### Calculated maximum gap near the Fermi level and outward shift of the neighbours for point defects in crystals that contain germanium

For 15 point defects in crystals that contain germanium, maximum gap near the Fermi level and outward shift of the neighbours were calculated with LDA, using GPAW 26.7.0. The table gives the results.

| crystal | crystal structure | defect | max. gap near the Fermi level (eV) | mean outward shift of neighbours (Å) |
|---|---|---|---|---|
| Si3GeO8 | C2 | Ge-on-Si antisite (site 1 of 2), cell of 24 atoms | 4.441 | 0.12 |
| SiGeO4 | P2_1 | O vacancy (site 4 of 4), cell of 23 atoms | 4.352 | −0.27 |
| Si5GeN8 | Pm | Si vacancy (site 3 of 5), cell of 27 atoms | 3.470 | 0.37 |
| Si9Ge3N16 | P1 | Si vacancy (site 8 of 9), cell of 27 atoms | 2.033 | 0.48 |
| SiGeSn2O8 | Immm | O vacancy (next to 1 Ge, 1 Si and 1 Sn), cell of 23 atoms | 1.730 | −0.18 |
| Si2GeN4 | Pm | N vacancy (site 2 of 8), cell of 27 atoms | 1.587 | −0.11 |
| GeO2 | P3_221 | Ge vacancy, cell of 26 atoms | 1.532 | −0.26 |
| SiGeSe2S2 | C2 | Ge-on-Si antisite, cell of 30 atoms | 1.421 | 0.09 |
| GeC7 | P-43m | C vacancy (next to 3 C and 1 Ge), cell of 31 atoms | 1.282 | −0.08 |
| Ge4SN4O | Cm | N vacancy (site 2 of 2), cell of 29 atoms | 1.076 | −0.11 |
| SiGe3Se4S4 | P1 | S vacancy (site 4 of 4), cell of 35 atoms | 1.061 | −0.32 |
| Si2Ge3SnN8 | Pm | N vacancy (site 4 of 8), cell of 27 atoms | 0.616 | −0.18 |
| SiGe | zinc blende | Ge-on-Si antisite, cell of 32 atoms | 0.436 | 0.04 |
| Si4Ge5Sn | Cm | Sn-on-Ge antisite (site 4 of 5), cell of 30 atoms | 0.273 | 0.13 |
| SiGe9 | R3m | Si-on-Ge antisite (site 2 of 9), cell of 30 atoms | 0.233 | −0.04 |

The Si vacancy in Si9Ge3N16 has the largest outward shift of the neighbours in the table, 0.48 Å. The S vacancy in SiGe3Se4S4 has the smallest, −0.32 Å. Across these crystals, maximum gap near the Fermi level does not follow outward shift of the neighbours in any clear way.